# Results for longitudinal speed of sound, Young's modulus, bulk modulus and Debye temperature of elemental crystals

For 17 elemental crystals, the longitudinal speed of sound, Young's modulus, bulk modulus and Debye temperature were calculated with AM05 using VASP, and the values are given below.

```
crystal  structure  longitudinal speed of sound (km/s)  Young's modulus (GPa)  bulk modulus (GPa)  elastic Debye temperature (K)
Sr             hcp                                2.77                     17                  12                          138.4
Sn          I4/mmm                                3.12                     37                  56                          151.3
Au             fcc                                3.27                     71                 174                          149.9
Ag             fcc                                3.88                     96                 115                          238.0
Al             fcc                                7.04                    100                  87                          488.9
Ti             fcc                                5.86                    103                 113                          371.3
Ge        P4_32_12                                4.50                    109                  57                          335.5
Ge         diamond                                4.97                    114                  66                          346.6
Si         diamond                                8.70                    153                  93                          627.8
Hf          P6/mmm                                3.82                    166                 115                          259.8
Ni             fcc                                6.27                    282                 227                          516.5
Co             hcp                                6.56                    316                 245                          549.0
Rh             fcc                                6.50                    451                 301                          523.0
Fe             fcc                                7.78                    477                 317                          693.5
Ru             fcc                                6.99                    509                 347                          559.5
Ru             hcp                                7.18                    557                 354                          587.7
C          diamond                               18.05                   1144                 452                         2232.3
```

Where the Young's modulus is higher, the Debye temperature is mostly higher too. One exception is given by Hf, whose Young's modulus (166 GPa) is higher than that of Al (100 GPa) while its Debye temperature (259.8 K) is lower than that of Al (488.9 K).

A deviation of the same kind is observed for Rh relative to Si. The Young's modulus of Rh is higher, at 451 GPa against 153 GPa, but a lower Debye temperature is obtained for it (523.0 K against 627.8 K). The highest Young's modulus in the table is found for C (1144 GPa), the lowest for Sr (17 GPa).